Table: density and volume per atom of crystals of space group R-3m

The table below lists the density and volume per atom of 17 crystals of space group R-3m, calculated with PBEsol in the unnamed plane-wave code. No calculation was needed for the mean atomic mass, which is obtained from the formula.

```
crystal   density (g/cm³)  mean atomic mass (u)  volume per atom (Å³)
Br                    5.1                 79.90                  26.2
GaP                   4.1                 50.35                  20.2
Mg2PCl                2.4                 28.76                  19.9
SrLi4P2               2.4                 25.33                  17.3
Mg3Cd5O8              6.8                 47.68                  11.7
I                     5.5                126.90                  38.4
MgO2                  3.1                 18.77                  10.0
In                    7.4                114.82                  25.6
Cs2IBr                3.9                118.16                  50.9
Tl                   11.9                204.38                  28.5
Y2C                   4.7                 63.27                  22.3
Cs2BrF                4.3                 91.18                  34.9
Mg5Cd3O8              5.6                 36.67                  10.8
Ba2S                  4.0                102.24                  42.4
BiTe                  8.8                168.29                  31.9
Li4SO                 1.8                 12.64                  11.4
KZr4As3               5.2                 78.59                  25.0
```

Tl has the highest density in the table, at 11.9 g/cm³, whereas the lowest density belongs to Li4SO, at 1.8 g/cm³. The mean atomic mass and the density broadly move together. A crystal with a higher mean atomic mass will usually have a higher density, though not always. Compare Cs2IBr with Mg3Cd5O8: Cs2IBr has the higher mean atomic mass (118.16 u against 47.68 u) but the lower density (3.9 g/cm³ against 6.8 g/cm³). Density is the mean atomic mass divided by the volume per atom. For Cs2IBr the mean atomic mass is higher than for Mg3Cd5O8, but the volume per atom is larger as well (50.9 Å³ against 11.7 Å³), and this is enough to make Cs2IBr the less dense of the two. For the 3 crystals that contain phosphorus, the mean density comes to 3.0 g/cm³. For all other crystals it is 5.6 g/cm³.